Using the unnamed code with r2SCAN, I obtained the defect formation energy and maximum atomic spin moment of 17 point defects in crystals that contain oxygen, listed in the table below.

```
crystal	crystal structure	defect	defect formation energy (eV)	max. spin moment of an atom (μB)
ThSiO4	I4_1/amd	Th vacancy, cell of 35 atoms	20.15	0.40
SrSb2O6	P-31m	Sb vacancy, cell of 26 atoms	13.31	0.68
Sc3GaO6	R-3	Sc vacancy (site 2 of 2), cell of 39 atoms	13.17	0.69
SiGe3O8	C2/m	Ge vacancy (site 1 of 2), cell of 47 atoms	11.96	0.62
Mg2TiGeO6	R3	Mg vacancy (site 2 of 2), cell of 39 atoms	9.72	0.33
Mg2Zn5O7	R3m	Zn vacancy (site 3 of 5), cell of 41 atoms	6.09	0.36
K3TaO8	I-42m	K vacancy (4-fold site), cell of 23 atoms	4.59	0.09
Ba2NbFeO6	P4/mmm	Cu interstitial, cell of 31 atoms	4.17	3.68
SiO2	C2	Cu interstitial, cell of 37 atoms	3.70	0.26
FeBO3	R-3c	O interstitial, cell of 41 atoms	3.04	3.92
LiHO	–	H vacancy, sheet, cell of 23 atoms	2.95	0.76
ZnO	rock salt	Zn vacancy, cell of 53 atoms	1.40	0.09
ZnAl3GaCdO8	R3m	F interstitial, cell of 29 atoms	1.34	0.60
AlIn2Cu3O6	C2/m	Cu vacancy (4-fold site), cell of 35 atoms	1.22	0.18
VSeO4	P2_1/c	Se vacancy, cell of 47 atoms	0.88	0.70
Na2NiO2	Immm	Na-on-Ni antisite, cell of 35 atoms	0.85	0.21
GeBi2O5	Cmc2_1	F interstitial, cell of 33 atoms	-0.85	0.26
```

- For these crystals, knowing the defect formation energy says little about the maximum atomic spin moment.
- Of the crystals in the table, 3 contain silicon. Their mean defect formation energy is 11.94 eV, while that of the others is 4.42 eV.
- The defect formation energy ranges from -0.85 eV for the F interstitial in GeBi2O5 to 20.15 eV for the Th vacancy in ThSiO4.

All defects considered here are neutral. I give their energies for atoms exchanged with the pure elements.